Calculated electron affinity, band gap and ionisation energy for a set of films that contain nitrogen

The table lists 10 films that contain nitrogen. For each, the electron affinity, band gap and ionisation energy come from r2SCAN calculations run in VASP.

```
crystal           crystal structure    film  electron affinity (eV)  band gap (eV)  ionisation energy (eV)
Al2In2P3N(11-20)               P3m1   7.7 Å                   4.146           1.47                    5.62
Al2PN(11-20)                    R3m   8.7 Å                   4.041           1.12                    5.16
Al3GaP2N2(11-20)               P3m1   8.7 Å                   3.921           1.37                    5.29
AlGa3PN3(010)                    Cm   8.3 Å                   3.627           1.62                    5.25
AlGa3P2N2(010)                   Cm   7.0 Å                   3.626           2.01                    5.64
ScInN2(11-20)                  R-3m  11.5 Å                   3.572           0.64                    4.21
ScAlIn2N4(010)                   Cm   8.5 Å                   3.481           1.48                    4.96
Sc3Al2N5(100)                  C2/m  13.2 Å                   2.904           1.20                    4.11
YAl2N3(100)                  P2_1/m  11.1 Å                   2.570           0.25                    2.82
SiN2(001)                      Pa-3   8.9 Å                   2.238           3.87                    6.11
```

The ionisation energy ranges from 2.82 eV for YAl2N3(100) to 6.11 eV for SiN2(001). Crystals with a higher ionisation energy mostly have a larger band gap as well, though not without exceptions.

Not every pair follows the tendency. Al2In2P3N(11-20) has a higher ionisation energy than AlGa3PN3(010) (5.62 eV against 5.25 eV), yet its band gap of 1.47 eV is smaller than the 1.62 eV of AlGa3PN3(010). For the 5 crystals that contain phosphorus, the ionisation energy averages 5.39 eV. The remaining crystals average 4.44 eV.